Using the unnamed code, we computed the maximum atomic spin moment and gap between filled and empty levels of 6 point defects in crystals that contain carbon at the PBEsol level. The results are listed in the table.

```
crystal       crystal structure                        defect  max. spin moment of an atom (μB)  gap between filled and empty levels (eV)
CN                         Pnnm    Se-doped, cell of 64 atoms                             0.291                                     0.687
SiC                    wurtzite  Si vacancy, cell of 47 atoms                             0.247                                     0.000
Y2CN2O2                P6_3/mmc   C vacancy, cell of 41 atoms                             0.365                                     0.943
LiH3C3N3ClO3                R3m   H vacancy, cell of 27 atoms                             0.428                                     0.692
Na2CO3                     C2/m                       12.5% B                             0.178                                     0.041
Al4CO4                   Cmc2_1                      12.5% Pb                             0.329                                     0.310
```

In general, the gap between filled and empty levels increases with the maximum atomic spin moment, so that a larger maximum atomic spin moment mostly goes along with a larger gap between filled and empty levels. This trend is not without exceptions. The Si vacancy in SiC has a larger maximum atomic spin moment than Na2CO3 with 12.5% B (0.247 μB against 0.178 μB), yet its gap between filled and empty levels is smaller (0.000 eV against 0.041 eV). For the 3 crystals that contain nitrogen, we obtain a mean maximum atomic spin moment of 0.361 μB, while the rest average 0.251 μB.